## Titanium vacancies: density of states near the Fermi level and outward shift of the neighbours

Here we collect calculated values of the density of states near the Fermi level and outward shift of the neighbours for 15 titanium vacancies. Every value comes from PBE calculations run in VASP.

```
crystal,crystal structure,defect,DOS within 0.4 eV of the Fermi level (states/eV per atom),mean outward shift of neighbours (Å)
Ti2Ag,I4/mmm,"Ti vacancy, cell of 26 atoms",0.860,-0.023
HfTi4N5,I4/m,"Ti vacancy, cell of 29 atoms",0.353,0.085
Ti2CN,P4/mmm,"Ti vacancy (next to 4 C and 2 N), cell of 31 atoms",0.288,0.055
TiWC2,R-3m,"Ti vacancy, cell of 27 atoms",0.299,0.029
NaTiO2,R-3m,"Ti vacancy, cell of 27 atoms",0.275,0.192
Ti2O,CdI2 type,"Ti vacancy, cell of 26 atoms",0.592,0.087
TiBeB,P-6m2,"Ti vacancy, cell of 23 atoms",0.488,-0.022
TiAlC2,R-3m,"Ti vacancy, cell of 27 atoms",0.513,0.055
ZrTiAl2Sb2,F222,"Ti vacancy, cell of 35 atoms",0.539,0.005
Ti4Al7Pt,Pmmm,"Ti vacancy (next to 10 Al and 2 Ti), cell of 23 atoms",0.609,-0.011
TiSi,Pnma,"Ti vacancy, cell of 31 atoms",0.505,-0.089
Hf3TiN4,I4/mmm,"Ti vacancy, cell of 31 atoms",0.319,0.091
TiVO4,Cmmm,"Ti vacancy, +1% biaxial strain in the (001) plane, cell of 23 atoms",0.053,0.204
Hf2TiN3,P-3m1,"Ti vacancy, cell of 47 atoms",0.326,0.083
HfTi4C2N3,Cm,"Ti vacancy (site 1 of 4), cell of 29 atoms",0.257,0.098
```

The outward shift of the neighbours ranges from -0.089 Å for the Ti vacancy in TiSi up to 0.204 Å for the Ti vacancy in TiVO4. The outward shift of the neighbours and the density of states near the Fermi level tend to move in opposite directions: a larger outward shift of the neighbours mostly goes with a lower density of states near the Fermi level. One case running against this is the Ti vacancy in Ti2O, whose outward shift of the neighbours (0.087 Å) exceeds that of the Ti vacancy in TiWC2 (0.029 Å) while its density of states near the Fermi level (0.592 states/eV per atom) is higher than that of the Ti vacancy in TiWC2 (0.299 states/eV per atom). If we separate out the 3 crystals that contain oxygen, their mean outward shift of the neighbours comes to 0.161 Å, compared with 0.030 Å for the rest.